Table of ionisation energy, band gap and electron affinity for films that contain oxygen

Here are the ionisation energy, band gap and electron affinity of 9 films that contain oxygen, as obtained from SCAN calculations with VASP. These runs start from structures that had already been relaxed with r2SCAN.

| crystal | crystal structure | film | ionisation energy (eV) | band gap (eV) | electron affinity (eV) |
|---|---|---|---|---|---|
| Cs2O(11-20) | R-3m | 4.1 Å | 1.975 | 1.03 | 0.94 |
| LaLuO3(11-20) | P3m1 | 7.5 Å | 4.330 | 3.23 | 1.10 |
| K2HBrO(100) | P2_1/m | 19.0 Å | 4.687 | 3.97 | 0.71 |
| ZrTiO4(001) | P2_1 | 5.1 Å | 4.878 | 3.10 | 1.77 |
| Ga2O3(0001) | R-3c | 4.5 Å | 6.353 | 2.78 | 3.57 |
| ScAlO3(11-20) | R3c | 10.1 Å | 6.936 | 4.39 | 2.55 |
| PbO2(001) | rutile | 6.8 Å | 7.086 | 0.24 | 6.84 |
| Al2SiGeO7(010) | Cm | 11.8 Å | 7.399 | 3.56 | 3.83 |
| TiO2(010) | Pbca | 13.8 Å | 8.136 | 2.72 | 5.42 |

Of all entries, PbO2(001) has the largest electron affinity (6.84 eV), while the electron affinity of K2HBrO(100) is smallest (0.71 eV). There is a tendency for the electron affinity to be larger where the ionisation energy is higher. K2HBrO(100) has a higher ionisation energy than Cs2O(11-20) (4.687 eV vs. 1.975 eV), yet the electron affinity of K2HBrO(100) is smaller: 0.71 eV vs. 0.94 eV.